**Calculated mean nearest-neighbour distance, formation energy and density for crystals of space group P-4m2 that contain oxygen**

The table lists mean nearest-neighbour distance, formation energy and density for 16 crystals of space group P-4m2 that contain oxygen. All values were calculated with SevenNet-l3i5 in SevenNet.

| crystal | mean nearest-neighbour distance (Å) | formation energy (eV/atom) | density (g/cm³) |
|---|---|---|---|
| Ba3Sr3GaBiO2 | 2.88 | -1.39 | 5.22 |
| MgZnO2 | 1.99 | -2.02 | 4.10 |
| ZrSnO4 | 2.06 | -2.39 | 6.36 |
| Li4Ti2SiGeO10 | 1.79 | -2.52 | 3.27 |
| HfSiO4 | 1.88 | -2.63 | 7.26 |
| Hf4Si2GeSnO16 | 1.81 | -2.81 | 7.13 |
| ScNbO4 | 2.03 | -2.84 | 5.11 |
| ZrHf2GeO8 | 2.02 | -2.85 | 8.01 |
| LuNbO4 | 2.09 | -2.92 | 8.12 |
| ZrHf2SnO8 | 2.06 | -2.94 | 8.27 |
| ZrHf2SiO8 | 1.99 | -2.95 | 7.72 |
| Hf3SnO8 | 2.05 | -2.99 | 9.40 |
| HfTiO4 | 1.99 | -3.16 | 7.53 |
| Zr2HfTiO8 | 2.04 | -3.22 | 6.62 |
| ZrHf2TiO8 | 2.03 | -3.27 | 7.78 |
| ZrHfO4 | 2.08 | -3.40 | 8.02 |

The density ranges from 3.27 g/cm³ for Li4Ti2SiGeO10 to 9.40 g/cm³ for Hf3SnO8. As a rule, a higher formation energy comes with a lower density. The rule is not strict. The tendency does not hold for ZrHf2GeO8 and Zr2HfTiO8. The formation energy is -2.85 eV/atom for ZrHf2GeO8 and -3.22 eV/atom for Zr2HfTiO8. The density is 8.01 g/cm³ for ZrHf2GeO8 and 6.62 g/cm³ for Zr2HfTiO8, so higher for ZrHf2GeO8. LuNbO4 versus HfTiO4 is likewise an exception. Formation energy: -2.92 eV/atom for LuNbO4, -3.16 eV/atom for HfTiO4. So LuNbO4 has the higher formation energy. Density: 8.12 g/cm³ for LuNbO4, 7.53 g/cm³ for HfTiO4. So its density is higher. The density rises down the group in ZrHf2SiO8 7.72 g/cm³, ZrHf2GeO8 8.01 g/cm³, ZrHf2SnO8 8.27 g/cm³. There is no step where it falls. The formation energy of ScNbO4 is -2.84 eV/atom. For ZrHf2GeO8, it is -2.85 eV/atom, nearly the same. But the density values are 5.11 g/cm³ and 8.01 g/cm³.